Results for sheets that contain iodine: minimum direct gap, electron affinity and ionisation energy

Using GPAW with PBE+D3(BJ), we calculated the minimum direct gap, electron affinity and ionisation energy of 11 sheets that contain iodine. The table summarizes the values.

```
crystal                   form  minimum direct gap (eV)  electron affinity (eV)  ionisation energy (eV)
MgCdI4                4 layers                      2.5                     4.0                   6.236
MgI2     turned 180°, I over I                      4.2                     2.6                   6.426
SnPbI6            single layer                      0.9                     5.4                   6.127
MgZnI4            single layer                      2.4                     4.1                   6.203
CaPb3I8               2 layers                      2.9                     3.6                   6.323
CdI2     turned 180°, I over I                      2.5                     3.9                   6.254
SI2O6                 2 layers                      2.1                     5.3                   7.280
LiAuI4            single layer                      0.9                     5.2                   6.057
AuI                   2 layers                      1.8                     3.3                   4.846
BiI3                  3 layers                      2.4                     3.9                   6.352
YBiI6                 2 layers                      3.0                     3.5                   6.432
```

Splitting the table by whether the crystals contain magnesium gives 3 crystals with a mean minimum direct gap of 3.0 eV, and a mean of 2.1 eV for the rest. In most cases, a larger minimum direct gap goes together with a smaller electron affinity. Compare MgCdI4 and AuI: the minimum direct gap is larger for MgCdI4 (2.5 eV as opposed to 1.8 eV), yet the electron affinity of MgCdI4 is larger, at 4.0 eV against 3.3 eV.